### Table of calculated density and volume per atom for crystals that contain beryllium

For 17 crystals that contain beryllium, the density and volume per atom were calculated with PBE. The calculations were performed with VASP, and the results are collected in the table. The mean atomic mass is given for reference and is derived from the chemical formula alone.

```
crystal                     density (g/cm³)  mean atomic mass (u)  volume per atom (Å³)
TaBeBi3 (cubic perovskite)             10.8                   163                 25.20
BePt (zinc blende)                     10.6                   102                 16.00
Be2Tl (Immm)                            7.4                    74                 16.64
BeTe (NiAs type)                        5.9                    68                 19.30
Be3Cd2Te (I4/mmm)                       5.1                    63                 20.75
Be3Se4 (F-43m)                          3.3                    49                 24.95
Be3Se4 (P6_3/m)                         3.8                    49                 21.34
TaBe2P3 (P-3m1)                         5.8                    49                 13.88
BaBe4Ag (F-43m)                         4.8                    47                 16.31
KBe4I (P6/mmm)                          2.7                    34                 20.34
Be3Se2O (P-4m2)                         4.1                    33                 13.44
Be4Se (Cmmm)                            3.0                    23                 12.63
BeP (P3_2)                              2.4                    20                 13.96
BeAl (P4/mmm)                           2.4                    18                 12.64
NaBe2 (cubic Laves)                     1.7                    14                 13.59
NaBe4 (P-3m1)                           1.9                    12                 10.56
Be2H3 (P1)                              0.9                     4                  7.74
```

Of the crystals listed, TaBeBi3 has the highest density (10.8 g/cm³) and Be2H3 the lowest density (0.9 g/cm³). The densities and mean atomic masses in the table are broadly correlated: crystals with a higher density mostly show a higher mean atomic mass. This trend is not followed by BaBe4Ag and Be3Se4 (F-43m). For BaBe4Ag, the density is 4.8 g/cm³ and the mean atomic mass is 47 u, while for Be3Se4 (F-43m) they are 3.3 g/cm³ and 49 u. Thus the density of BaBe4Ag is higher, but its mean atomic mass is lower. Although the atoms of Be3Se4 (F-43m) are heavier, Be3Se4 (F-43m) is the less dense of the two, because they take up more room (24.95 Å³ per atom against 16.31 Å³ for BaBe4Ag).